### Comparison of crystals of two elements by Young's modulus and minimum optical phonon frequency

Below are the Young's modulus and minimum optical phonon frequency of 7 crystals of two elements, obtained from LDA calculations in SIESTA 5.4.2.

```
crystal   structure  Young's modulus (GPa)  min. optical phonon at Γ (cm⁻¹)
SnO2       P4_2/mnm                    199                            84.20
SiGe          P-3m1                    136                            72.67
TaN       NiAs type                    604                           126.12
PdPt3    Cu3Au type                    211                           132.36
Bi2Se3         R-3m                     74                            48.51
MgTe       wurtzite                     33                            38.46
BN         wurtzite                    924                           475.24
```

The lowest Young's modulus, 33 GPa, belongs to MgTe, and the highest, 924 GPa, to BN. Ordered by Young's modulus, the crystals fall roughly into the same order of minimum optical phonon frequency. One departure from this trend concerns TaN and PdPt3. Although the Young's modulus of TaN is higher (604 GPa versus 211 GPa), its minimum optical phonon frequency is lower (126.12 cm⁻¹ versus 132.36 cm⁻¹).